Calculations with MACE-MPA-0 in MACE provided the estimated Vickers hardness, mean nearest-neighbour distance and Debye temperature of 11 crystals of space group P3m1 that contain phosphorus, which are listed in the table below.

```
crystal     estimated Vickers hardness (GPa)  mean nearest-neighbour distance (Å)  elastic Debye temperature (K)
In6As5P                                 3.27                               2.6549                            222
AlIn5As2P4                              4.09                               2.5499                            272
InB2As2P                                4.37                               2.1090                            308
AlIn2P2N                                5.12                               2.2986                            336
Ga3AsPN                                 5.17                               2.2058                            333
AlGaBP3                                 5.74                               2.1799                            446
Ga3As2P                                 5.77                               2.4322                            332
AlGa2AsP2                               6.07                               2.3929                            384
Al2GaB3P6                               6.26                               2.1043                            494
Al2PN                                   8.21                               2.0282                            602
AlGa3PN3                                9.76                               2.0015                            512
```

The largest mean nearest-neighbour distance in the table belongs to In6As5P (2.6549 Å), the smallest to AlGa3PN3 (2.0015 Å). For most pairs of crystals, the one with the higher Debye temperature has the smaller mean nearest-neighbour distance. AlGa2AsP2 and InB2As2P run against this tendency. AlGa2AsP2 has the higher Debye temperature of the two (384 K and 308 K), while its mean nearest-neighbour distance is larger (2.3929 Å and 2.1090 Å).